Calculated band gaps, crystals that contain oxygen

I computed band gaps for 12 crystals that contain oxygen with r2SCAN0, using VASP. The results are in the table. I relaxed all crystal structures with PBEsol before these calculations. The mean atomic mass is not a calculated result. It follows from the formula. These results say nothing about whether each crystal can actually be made, and some have never left paper.

| crystal | structure | mean atomic mass (u) | band gap (eV) |
|---|---|---|---|
| HfO2 | P4_2/nmc | 70 | 7.44 |
| Ba2SnPbO6 | Fm-3m | 70 | 2.02 |
| CdO | zinc blende | 64 | 1.92 |
| CsReO4 | I4_1/amd | 64 | 6.78 |
| GaAgO2 | P6_3/mmc | 52 | 3.16 |
| Y3TaO7 | C222_1 | 51 | 6.17 |
| Sr2HfTiO6 | P4/mmm | 50 | 5.05 |
| TaAlO4 | P-4m2 | 45 | 5.65 |
| Mg2HfSnO6 | R3 | 44 | 6.30 |
| ZnO | rock salt | 41 | 3.90 |
| ZnO | zinc blende | 41 | 3.41 |
| Mg2ZnCdO4 | R-3m | 36 | 4.55 |

Sorting by mean atomic mass gives no clear order in the band gap. The band gap ranges from 1.92 eV for CdO to 7.44 eV for HfO2.